## Calculated distance to the site's neighbours and change in volume per atom across point defects in crystals that contain cadmium

Calculations with WC in GPAW supplied the distance to the site's neighbours and change in volume per atom shown here for 6 point defects in crystals that contain cadmium.

\begin{tabular}{lrrrr}
\hline
crystal & crystal structure & defect & mean distance to neighbours (Å) & change in volume (\%) \\
\hline
HgCdSe2 & P-4m2 & 25\% Bi & 2.822 & 6.23 \\
CdO & rock salt & 25\% In & 2.363 & 2.39 \\
ZnCdO2 & P3m1 & 25\% N, −2.4\% biaxial strain in the (0001) plane & 2.108 & 0.87 \\
Cd3Ni & Cu3Au type & 16.7\% Au & 2.871 & -2.00 \\
CdPbTeS & R3m & 25\% As & 2.933 & -2.96 \\
In2CdO4 & spinel & 25\% Ga & 2.052 & -4.31 \\
\hline
\end{tabular}

Here, distance to the site's neighbours and change in volume per atom show no consistent connection.